Exercise: maximum atomic spin moment and degree of spin polarisation near the Fermi level for crystals of space group Pmm2

We look at 8 crystals of space group Pmm2. The table gives their maximum atomic spin moment and degree of spin polarisation near the Fermi level. The values were calculated in VASP 6.6.1 with r2SCAN+rVV10. The crystal structures were relaxed beforehand with rev-vdW-DF2.

```
crystal    max. spin moment of an atom (μB)  degree of spin polarisation (%)
Ni2SBr2O                               0.98                            89.59
Co2SeI2O                               1.71                            12.30
Cr2TeCl2O                              3.72                            91.31
Cr2PIBr2                               3.42                           100.00
Cr2SeI2O                               3.23                            90.35
Cr2AsIBr2                              3.40                            94.20
Cr2SbIBr2                              3.66                            80.05
Cr2BiIBr2                              3.70                            84.63
```

Compare the maximum atomic spin moment with the degree of spin polarisation near the Fermi level. No clear pattern appears. These calculations do not show whether all of these crystals can be made. Some exist only on paper.